## The shear modulus, linear thermal expansion coefficient at 300 K and mean nearest-neighbour distance of crystals that contain yttrium, as calculated

For 9 crystals that contain yttrium, the shear modulus, linear thermal expansion coefficient at 300 K and mean nearest-neighbour distance were calculated with PBEsol, using VASP, and are collected in the following table.

```
crystal      structure  shear modulus (GPa)  linear thermal expansion at 300 K (×10⁻⁶/K)  mean nearest-neighbour distance (Å)
YAsO4         I4_1/amd                   57                                         3.95                                 1.81
Y2HfB6            R-3m                  192                                         5.69                                 2.08
YSc3Ni4Bi4       P-43m                   58                                        11.13                                 2.68
Y3ScNi4Bi4       P-43m                   56                                        11.41                                 2.72
Y4P3S            Pm-3m                   65                                         9.22                                 2.78
YGa               Cmcm                   46                                        10.68                                 2.80
YAlAg2         Heusler                   21                                        16.45                                 2.92
KYSe2             R-3m                   25                                        16.45                                 2.96
LaY3        Cu3Au type                   20                                         8.92                                 3.56
```

Where the shear modulus is higher, the mean nearest-neighbour distance is mostly smaller. This does not hold for Y4P3S and YAsO4. The shear modulus of Y4P3S is higher (65 GPa against 57 GPa), but its mean nearest-neighbour distance is larger, at 2.78 Å against 1.81 Å. Of all crystals listed, LaY3 has the largest mean nearest-neighbour distance, at 3.56 Å, and YAsO4 the smallest, at 1.81 Å. Similar values of shear modulus, 57 GPa for YAsO4 and 56 GPa for Y3ScNi4Bi4, go here with clearly different mean nearest-neighbour distances: 1.81 Å and 2.72 Å.